The table gives mean nearest-neighbour distance, longitudinal speed of sound and transverse speed of sound for 6 crystals that contain selenium, calculated with r2SCAN in the unnamed code.

| crystal | structure | mean nearest-neighbour distance (Å) | longitudinal speed of sound (km/s) | transverse speed of sound (km/s) |
|---|---|---|---|---|
| Y2Se3 | Immm | 2.85 | 4.173 | 2.373 |
| PdPt3Se8 | R-3 | 2.55 | 4.043 | 1.790 |
| PdPt3Te7Se | P1 | 2.69 | 3.757 | 1.775 |
| Ge3SnSe8 | C2 | 2.38 | 2.710 | 1.583 |
| InAgTeSe | Pmm2 | 2.68 | 3.337 | 1.536 |
| TlAgSe | Pnma | 2.86 | 2.677 | 1.227 |

Crystals with a higher longitudinal speed of sound mostly have a higher transverse speed of sound as well. Not every pair follows the tendency. InAgTeSe has a higher longitudinal speed of sound than Ge3SnSe8 (3.337 km/s and 2.710 km/s), but its transverse speed of sound is lower (1.536 km/s and 1.583 km/s).